For 13 films that contain boron, band gap and ionisation energy were computed at the r2SCAN level using VASP 6.6.1 and are summarized in the table. Structural relaxation was performed with PBEsol before the property calculations.

```
crystal         crystal structure                    film  band gap (eV)  ionisation energy (eV)
B4As3N(110)                     –  14 Å, N at the surface            0.2                   4.712
In2BSb3(100)                 Imm2                   6.3 Å            0.2                   4.661
B2AsN(010)                   C2/m                   5.3 Å            0.3                   5.359
B3PN2(11-20)                 P3m1                   8.3 Å            0.4                   4.685
B2SbAs(11-20)                 R3m                   7.1 Å            0.5                   5.145
InBP2(11-20)                  R3m                   7.3 Å            0.8                   5.156
InBSbP(11-20)                P3m1                   7.8 Å            1.0                   4.883
B2PN(11-20)                  P3m1                   7.2 Å            1.2                   4.999
InBAsP(11-20)                P3m1                   3.7 Å            1.3                   5.554
B4PN3(11-20)                 P3m1                   6.7 Å            1.3                   4.813
AlBSbAs(11-20)                R3m                   3.8 Å            1.5                   5.506
AlBN2(11-20)                    –  8 Å, Al at the surface            3.0                   5.191
LaBO3(010)                      –   8 Å, O at the surface            4.0                   6.572
```

In most cases the ionisation energy is higher where the band gap is larger. Compared with B2AsN(010), B4PN3(11-20) has a larger band gap (1.3 eV against 0.3 eV), while its ionisation energy is lower (4.813 eV against 5.359 eV).